VASP was used with PBEsol to calculate net spin moment per atom, formation energy and volume per atom. The calculations cover 15 crystals of space group Pmm2 that contain platinum. The table below gives the results.

| crystal | net moment per atom (μB) | formation energy (eV/atom) | volume per atom (Å³) |
|---|---|---|---|
| CrFePdPt | 0.000 | -0.109 | 13.41 |
| MnFeCoPt | 0.000 | -0.103 | 11.98 |
| Al8Co3NiCu3Pt | 0.054 | -0.520 | 12.31 |
| CoCu5AgPt | 0.175 | 0.087 | 12.43 |
| Ni2PdPt | 0.525 | -0.008 | 12.73 |
| Fe2CoPt2Ru3 | 0.731 | 0.060 | 12.89 |
| MnCoPt6 | 0.884 | -0.106 | 14.34 |
| Fe2Ni2Pd3Pt | 1.136 | -0.078 | 12.98 |
| Fe2Ni3Pd2Pt | 1.159 | -0.092 | 12.44 |
| MnFe2Ni5Pt4 | 1.186 | -0.174 | 12.43 |
| Fe3CoNi5Pt3 | 1.202 | -0.149 | 11.90 |
| Fe5Ni4AgPt2 | 1.380 | -0.018 | 12.13 |
| Fe3Co4Pd4Pt | 1.423 | -0.016 | 12.58 |
| Fe2PdPt | 1.586 | -0.109 | 13.28 |
| Fe2CoPt | 1.816 | -0.075 | 12.16 |

The volume per atom is largest for MnCoPt6 (14.34 Å³) and smallest for Fe3CoNi5Pt3 (11.90 Å³). Knowing the volume per atom of a crystal in this table says little about its net spin moment per atom. For MnFeCoPt the volume per atom is 11.98 Å³, and for Fe3CoNi5Pt3 it is 11.90 Å³. These are close. The net spin moment per atom is 0.000 μB and 1.202 μB, which is a clear difference. Calculations of this kind do not establish that a crystal can be made. Some of the crystals here exist only on paper.